## Reading a table of bulk modulus, formation energy, longitudinal speed of sound and transverse speed of sound for crystals of four elements

Here we look at 16 crystals of four elements. For each one, the bulk modulus, formation energy, longitudinal speed of sound and transverse speed of sound were computed with PET-OMat-S, using UPET, and the results are collected in the table.

\begin{tabular}{lrrrr}
\hline
crystal & bulk modulus (GPa) & formation energy (eV/atom) & longitudinal speed of sound (km/s) & transverse speed of sound (km/s) \\
\hline
Al3InAg4Te8 (C2) & 40 & -0.350 & 3.390 & 1.705 \\
Al2GaAs2P (Cm) & 69 & -0.471 & 5.794 & 3.348 \\
Ni5IrWMo (Amm2) & 245 & -0.101 & 5.411 & 2.752 \\
Ni4PtSi2Ge (Pmm2) & 163 & -0.307 & 4.881 & 2.185 \\
ZrNbW2N4 (Pmm2) & 331 & -0.758 & 6.890 & 3.797 \\
ZrHfNbN3 (P-3m1) & 257 & -1.537 & 6.596 & 3.558 \\
Co2NiSn2S2 (C2/m) & 92 & -0.357 & 4.649 & 2.554 \\
VWSi3Ge (P4mm) & 179 & -0.281 & 6.756 & 4.151 \\
Ti4Co3IrSb4 (P-43m) & 133 & -0.679 & 5.263 & 2.925 \\
YSc3GaN5 (Cm) & 171 & -1.481 & 7.406 & 4.033 \\
Ti2VCN2 (P3m1) & 266 & -1.299 & 9.326 & 5.353 \\
Zn2Cd2Se3S (Fmm2) & 52 & -0.666 & 3.984 & 2.057 \\
Al3BiSbP (P3m1) & 51 & -0.129 & 4.497 & 2.530 \\
Ti2Al6CuPt3 (Cmmm) & 144 & -0.681 & 5.032 & 2.483 \\
AlNiCuIr (Pmmm) & 194 & -0.394 & 5.059 & 2.492 \\
Ti2Pt2SiGe (R3m) & 158 & -0.913 & 5.106 & 2.599 \\
\hline
\end{tabular}

Of all the crystals listed, ZrNbW2N4 has the highest bulk modulus and Al3InAg4Te8 the lowest bulk modulus, with 331 GPa and 40 GPa. There is a tendency here, though not a strict law. A higher longitudinal speed of sound generally goes with a higher bulk modulus.

The trend breaks for Al2GaAs2P and Ni4PtSi2Ge: Al2GaAs2P has a higher longitudinal speed of sound (5.794 km/s, against 4.881 km/s for Ni4PtSi2Ge), but the bulk modulus of Al2GaAs2P is lower, at 69 GPa against 163 GPa. A second case worth looking at involves YSc3GaN5 and Ni5IrWMo. Here YSc3GaN5 has the higher longitudinal speed of sound, with 7.406 km/s against 5.411 km/s for Ni5IrWMo. Its bulk modulus, however, is lower, at 171 GPa compared with 245 GPa for Ni5IrWMo. ZrNbW2N4 and VWSi3Ge have nearly the same longitudinal speed of sound, 6.890 km/s and 6.756 km/s, but clearly different bulk modulus: 331 GPa against 179 GPa.